### Maximum atomic spin moment and mean nearest-neighbour distance for a set of crystals that contain oxygen

Listed here are maximum atomic spin moment and mean nearest-neighbour distance for 7 crystals that contain oxygen. They were obtained from calculations with VASP at the r2SCAN level.

| crystal | max. spin moment of an atom (μB) | mean nearest-neighbour distance (Å) |
|---|---|---|
| CaMnO2 (Pmmn) | 4.52 | 2.246 |
| VO2 (P4_2/mnm) | 1.12 | 1.903 |
| TiNiO3 (R-3) | 1.64 | 1.906 |
| CaRhO3 (Cmcm) | 0.58 | 2.062 |
| Co2As2O7 (C2/m) | 2.72 | 1.770 |
| CaCoSi2O6 (C2/c) | 2.71 | 1.730 |
| BaTiFe2O6 (R3) | 3.95 | 2.012 |

No clear relation between the maximum atomic spin moment and the mean nearest-neighbour distance is apparent in this table.